### Computed mean nearest-neighbour distance, minimum optical phonon frequency and shear modulus of selected crystals that contain zinc

Listed here are the mean nearest-neighbour distance, minimum optical phonon frequency and shear modulus of 12 crystals that contain zinc, as obtained from PET-MAD-S 1.6 calculations run in UPET.

```
crystal             mean nearest-neighbour distance (Å)  min. optical phonon at Γ (cm⁻¹)  shear modulus (GPa)
K2ZnCl2F2 (I4/mmm)                                2.251                           -54.97                11.20
Zn3Hg5Se4S4 (Cm)                                  2.498                            11.54                17.36
ZnCd4Te5 (R3m)                                    2.778                            18.18                13.45
Zn6CdTe4Se3 (R3m)                                 2.552                            22.78                23.91
Zn3BeCd4Te8 (Pm)                                  2.647                            23.93                17.48
Zn2CdHg2S5 (Imm2)                                 2.416                            24.15                19.97
Zn2Cd4Te5Se (Pmm2)                                2.709                            28.50                17.10
Zn2AsI (P3m1)                                     2.476                            47.17                16.93
Zn7Te5SeS (Cm)                                    2.521                            47.75                26.35
CaZn2SbP (P3m1)                                   2.621                            71.47                30.88
ZnSiN2 (P2_1/c)                                   1.797                           116.93                92.29
Ti2ZnSi (Pmmm)                                    2.731                           162.41                48.89
```

Crystals with a higher shear modulus mostly have a higher minimum optical phonon frequency as well. The tendency does not hold for Zn6CdTe4Se3 and Zn2AsI. With 23.91 GPa against 16.93 GPa, Zn6CdTe4Se3 has the higher shear modulus, but with 22.78 cm⁻¹ against 47.17 cm⁻¹, its minimum optical phonon frequency is lower. No crystal in the table exceeds the minimum optical phonon frequency of Ti2ZnSi, which is 162.41 cm⁻¹, and none falls below that of K2ZnCl2F2, which is -54.97 cm⁻¹. By convention, imaginary phonon frequencies are listed in the table as negative numbers. Any such entry indicates that the structure, as built here, is not stable.